None of the numbers in this table were measured. They are the minimum direct gaps of 7 crystals that contain potassium, computed with PBE+SOC in SIESTA. The atomic positions and cell shapes come from an earlier relaxation with PBE, a different method from the one used for the values themselves. Only the mean atomic mass does not come from the calculations, since it is determined by the formula.

\begin{tabular}{lrrr}
\hline
crystal & structure & mean atomic mass (u) & minimum direct gap (eV) \\
\hline
KGaF4 & I-4m2 & 30.80 & 5.126 \\
K2SnPbCl6 & P4/mmm & 61.68 & 0.589 \\
KI & CsCl type & 83.00 & 3.320 \\
K2SrSnCl6 & P4/mmm & 49.72 & 1.486 \\
KScF4 & I-4m2 & 26.67 & 6.046 \\
KAlF4 & I-4m2 & 23.68 & 6.364 \\
KHf2BiO6 & Amm2 & 70.11 & 3.324 \\
\hline
\end{tabular}

The minimum direct gap ranges from 0.589 eV for K2SnPbCl6 up to 6.364 eV for KAlF4. There is a general tendency in the table for a higher mean atomic mass to go along with a smaller minimum direct gap. One exception is KI. Its mean atomic mass of 83.00 u is higher than the 61.68 u of K2SnPbCl6, but its minimum direct gap, at 3.320 eV, is larger than that of K2SnPbCl6, at 0.589 eV. Of the crystals in the table, 3 contain fluorine. Their mean minimum direct gap is 5.845 eV, against 2.180 eV for the others.